Using GPAW and PBEsol, I worked out the band gap and formation energy of 19 crystals that contain caesium. The results are gathered in the table. No calculation lies behind the mean atomic mass. The formula fixes it.

```
crystal        structure  band gap (eV)  mean atomic mass (u)  formation energy (eV/atom)
Cs2KAgF6           Fm-3m          0.000                  52.7                     -2.1096
Cs2InTlH6          Fm-3m          0.000                  59.1                     -0.0559
CsSn2PCl6         P4/mmm          0.000                  61.4                     -0.6508
CsFe2SiAs           I4mm          0.000                  69.5                     -0.1234
Cs2AgSbCl6         Fm-3m          1.097                  70.8                     -1.3579
Cs2SiP2             Ibam          1.220                  71.2                     -0.5253
CsLaO2          P6_3/mmc          2.837                  76.0                     -2.6246
Cs3KPb2O6             Pm          1.530                  79.0                     -1.2708
CsPbF3               R3c          3.297                  79.4                     -2.4884
Cs2PbO3             Cmcm          1.617                  86.8                     -1.2770
Cs5Br2Cl3           Immm          4.423                  93.1                     -1.9800
Cs2CdPbBr3Cl3        R3m          1.977                  93.1                     -1.4782
Cs2TeI3Br3           R3m          1.580                 112.6                     -1.1539
CsLaTi2Te6         P-6m2          0.000                 113.3                     -0.8465
CsPbBr3           I4/mcm          1.588                 116.0                     -1.4281
CsTlICl             P4mm          2.416                 124.9                     -1.3561
Cs2HgTe2            Pbam          1.787                 144.3                     -0.7589
Cs2Rb2Au7Sn2         R3m          0.000                 157.9                     -0.3135
Cs2Pb3Bi            R-3m          0.000                 182.7                     -0.2345
```

As a rule of thumb, the band gap and the formation energy pull in opposite directions here: where the band gap is larger, the formation energy tends to be lower. The rule does not hold for Cs2HgTe2 compared with Cs2KAgF6. Its band gap is larger (1.787 eV versus 0.000 eV), but its formation energy is higher (-0.7589 eV/atom versus -2.1096 eV/atom). The 4 crystals that contain bromine average 2.392 eV in band gap. The remaining ones average 1.053 eV.